### Mean nearest-neighbour distance and formation energy of crystals that contain tantalum

We run WC calculations in Quantum ESPRESSO on 15 crystals that contain tantalum and collect their mean nearest-neighbour distance and formation energy in the table below.

```json
[
  {"crystal": "TaNbP2 (Imm2)", "mean nearest-neighbour distance (Å)": 2.519, "formation energy (eV/atom)": -1.05},
  {"crystal": "Rb2TaNbO6 (Fm-3m)", "mean nearest-neighbour distance (Å)": 2.178, "formation energy (eV/atom)": -2.58},
  {"crystal": "Ti2TaSi6 (C222)", "mean nearest-neighbour distance (Å)": 2.557, "formation energy (eV/atom)": -0.62},
  {"crystal": "TaNb2 (cubic Laves)", "mean nearest-neighbour distance (Å)": 2.838, "formation energy (eV/atom)": 0.12},
  {"crystal": "Cs2TaNbO6 (Fm-3m)", "mean nearest-neighbour distance (Å)": 2.216, "formation energy (eV/atom)": -2.43},
  {"crystal": "TiTaSi2 (Cmmm)", "mean nearest-neighbour distance (Å)": 2.563, "formation energy (eV/atom)": -0.43},
  {"crystal": "TaSi2 (P6_222)", "mean nearest-neighbour distance (Å)": 2.573, "formation energy (eV/atom)": -0.54},
  {"crystal": "TaFeSb (half-Heusler)", "mean nearest-neighbour distance (Å)": 2.553, "formation energy (eV/atom)": -0.33},
  {"crystal": "TaNbC2 (P4/mmm)", "mean nearest-neighbour distance (Å)": 2.227, "formation energy (eV/atom)": -0.66},
  {"crystal": "TaSi2 (P6_422)", "mean nearest-neighbour distance (Å)": 2.573, "formation energy (eV/atom)": -0.54},
  {"crystal": "TaPt3 (Cu3Au type)", "mean nearest-neighbour distance (Å)": 2.800, "formation energy (eV/atom)": -0.55},
  {"crystal": "TaRh3 (Cu3Au type)", "mean nearest-neighbour distance (Å)": 2.727, "formation energy (eV/atom)": -0.63},
  {"crystal": "LiTaTe2 (P6_3/mmc)", "mean nearest-neighbour distance (Å)": 2.811, "formation energy (eV/atom)": -0.57},
  {"crystal": "TaNbBi2 (Imm2)", "mean nearest-neighbour distance (Å)": 2.855, "formation energy (eV/atom)": 0.38},
  {"crystal": "Ta2Nb2CN (P3m1)", "mean nearest-neighbour distance (Å)": 2.169, "formation energy (eV/atom)": -0.79}
]
```

Of all these crystals, Ta2Nb2CN shows the smallest mean nearest-neighbour distance at 2.169 Å, while TaNbBi2 reaches 2.855 Å, the largest mean nearest-neighbour distance here. The table shows a clear tendency. Crystals whose formation energy is higher mostly have a mean nearest-neighbour distance that is larger too. TaFeSb breaks this: its formation energy is -0.33 eV/atom against -0.63 eV/atom for TaRh3, so it has the higher formation energy, yet its mean nearest-neighbour distance of 2.553 Å is smaller than the 2.727 Å of TaRh3. TiTaSi2 and LiTaTe2 break the pattern too: TiTaSi2 has the higher formation energy (-0.43 eV/atom against -0.57 eV/atom), yet its mean nearest-neighbour distance is smaller, 2.563 Å against 2.811 Å. We cannot tell from calculations of this kind whether each crystal here can actually be made, and some are known only on paper.